**Poisson's ratio, c-axis thermal expansion coefficient at 300 K, transverse speed of sound and elastic constant C11 of crystals of space group P3m1**

The table below collects the Poisson's ratio, c-axis thermal expansion coefficient at 300 K, transverse speed of sound and elastic constant C11 for 14 crystals of space group P3m1, computed with PET-OMAD-S in UPET.

```
crystal    Poisson's ratio  c-axis thermal expansion coefficient at 300 K (×10⁻⁶/K)  transverse speed of sound (km/s)  C11 (GPa)
Al4Sb3As              0.27                                                     -5.3                               2.7         95
B2PN                  0.20                                                      2.5                               7.1        379
Si2Sn                 0.28                                                      2.7                               2.9        114
AlIn2As3              0.29                                                      2.9                               2.3         99
Al2InAs3              0.29                                                      3.1                               2.6        109
Al4AsP3               0.29                                                      3.4                               3.8        138
AlGa2N3               0.26                                                      3.6                               4.5        354
Cd2SeS                0.37                                                      4.0                               1.7         76
Al3Sb2P               0.29                                                      5.3                               2.8        102
In2AsP                0.30                                                      6.8                               2.3         96
AlNiCu                0.31                                                     14.9                               3.0        230
MgBeSe2               0.30                                                     16.9                               2.7         89
ScCuS2                0.31                                                     17.5                               3.1        156
ZnBeCdTe3             0.31                                                     20.4                               1.9         75
```

Broadly, crystals with a higher transverse speed of sound also have a higher elastic constant C11, though not every pair follows this. One exception is MgBeSe2 against AlIn2As3: MgBeSe2 has the higher transverse speed of sound (2.7 km/s against 2.3 km/s), yet its elastic constant C11 is lower, 89 GPa against 99 GPa.

Look also at Al4AsP3 and AlNiCu. With 3.8 km/s against 3.0 km/s, Al4AsP3 has the higher transverse speed of sound, but its elastic constant C11 of 138 GPa is lower than the 230 GPa of AlNiCu, so this pair breaks the tendency as well. Nothing in the table has a transverse speed of sound above that of B2PN, 7.1 km/s, or below that of Cd2SeS, 1.7 km/s. Averaging the transverse speed of sound over the 4 crystals that contain phosphorus gives 4.0 km/s. Over the others it gives 2.7 km/s.